**Mean nearest-neighbour distance and formation energy of crystals of space group R3m**

Using the unnamed code with PBE, we obtained the mean nearest-neighbour distance and formation energy of 6 crystals of space group R3m, listed below. We list the mean atomic mass for reference. It follows from the formula.

```
crystal      mean nearest-neighbour distance (Å)  formation energy (eV/atom)  mean atomic mass (u)
SiSn2C5                                     1.78                        1.08                  40.7
NiCu3Ag2Sn2                                 2.65                        0.09                  87.8
Si5Ge3                                      2.39                        0.02                  44.8
BaZnGaPt                                    2.78                       -0.60                 116.9
SrZnGaPt                                    2.74                       -0.63                 104.5
CaZnGaPt                                    2.68                       -0.64                  92.6
```

The formation energy and the mean nearest-neighbour distance broadly move in opposite directions: where the formation energy is higher, the mean nearest-neighbour distance is mostly smaller. Compare BaZnGaPt and CaZnGaPt: the formation energy is higher for BaZnGaPt (-0.60 eV/atom against -0.64 eV/atom), while the mean nearest-neighbour distance of BaZnGaPt is larger (2.78 Å against 2.68 Å). Among these crystals, SiSn2C5 has the highest formation energy (1.08 eV/atom) and CaZnGaPt the lowest (-0.64 eV/atom). On average, the formation energy is -0.62 eV/atom for the 3 crystals that contain platinum and 0.40 eV/atom for the others. The formation energy grows steadily as one element is replaced by the next heavier one in its group (CaZnGaPt -0.64 eV/atom, SrZnGaPt -0.63 eV/atom, BaZnGaPt -0.60 eV/atom).